**Computed values for crystals that contain tin: shear modulus, transverse speed of sound and longitudinal speed of sound**

Using PET-OMat-S as implemented in UPET 0.3.1, the shear modulus, transverse speed of sound and longitudinal speed of sound were computed for 13 crystals that contain tin. The table summarizes these values.

| crystal | shear modulus (GPa) | transverse speed of sound (km/s) | longitudinal speed of sound (km/s) |
|---|---|---|---|
| HfNiSn (half-Heusler) | 78.0 | 2.74 | 4.77 |
| SrPtSn3 (I4mm) | 17.2 | 1.48 | 3.29 |
| Ge7Sn3 (R3m) | 26.9 | 2.28 | 3.99 |
| Ge3Sn (Cm) | 32.9 | 2.52 | 4.23 |
| TiSnSe2S2 (Cm) | 19.6 | 2.10 | 3.68 |
| SnPb3Se4 (Cmmm) | 22.7 | 1.75 | 3.16 |
| Ru4SiSn3 (R3) | 55.9 | 2.38 | 4.77 |
| ZrFe3Mo3Sn6 (Cmm2) | 67.2 | 2.77 | 4.89 |
| Cu2SnSb (P-6m2) | 25.6 | 1.81 | 3.72 |
| CsRbSn4Br5Cl5 (P1) | 4.1 | 1.05 | 1.77 |
| MnSnS2 (C2/m) | 28.5 | 2.46 | 4.63 |
| Sc6InSnC2 (Fm-3m) | 80.5 | 4.16 | 6.64 |
| Ni4CuAgSn2 (P4/mmm) | 29.1 | 1.75 | 4.34 |

- The highest shear modulus in the table belongs to Sc6InSnC2 (80.5 GPa), while CsRbSn4Br5Cl5 has the lowest (4.1 GPa).
- As a rule, though not without exceptions, the crystals whose longitudinal speed of sound is higher are also those whose shear modulus is higher.
- Not every pair follows this rule. With 4.63 km/s against 4.23 km/s, MnSnS2 has a higher longitudinal speed of sound than Ge3Sn, but its shear modulus is lower: 28.5 GPa compared with 32.9 GPa.